Computed minimum direct gaps for crystals that contain tellurium

We calculate the minimum direct gaps of 16 crystals that contain tellurium with HSE06@PBE, using GPAW 26.7.0, and collect the values in the table below. Before these calculations, we relax all crystal structures with PBE. We take the mean atomic mass from the formula, not from the calculations.

```
crystal	minimum direct gap (eV)	mean atomic mass (u)
SnTeO4 (Cmmm)	2.640	51.7
Na2ZnTe2 (P2_1/c)	2.432	73.3
MoTe3O12 (P4/m)	2.007	41.9
Mg3Cd5Te8 (Pm)	1.831	103.5
CaZn3Te4 (Amm2)	1.812	93.3
MgTe2 (Pa-3)	1.788	93.2
Pb2TeSe (P3m1)	1.482	155.2
Cd6Te5Se (P31m)	1.213	116.0
LiSbTe2 (R-3m)	1.120	96.0
Na2Bi2Te3Se (Imm2)	0.895	115.7
BiSb3Te4Se2 (Cm)	0.873	124.3
Cd3HgTe4 (Pm)	0.871	131.0
AgTe (Pnma)	0.788	117.7
Pb3TeSeS (Imm2)	0.699	143.4
SnPb3Te4 (P4/mmm)	0.683	156.3
Ge2BiSbTeSe4 (Cm)	0.427	102.2
```

A higher mean atomic mass tends to go with a smaller minimum direct gap in this table. Pb2TeSe departs from this tendency: its mean atomic mass is higher than that of Ge2BiSbTeSe4 (155.2 u against 102.2 u), yet its minimum direct gap is larger (1.482 eV against 0.427 eV). Of all entries, SnTeO4 reaches the largest minimum direct gap (2.640 eV), while Ge2BiSbTeSe4 shows the smallest (0.427 eV).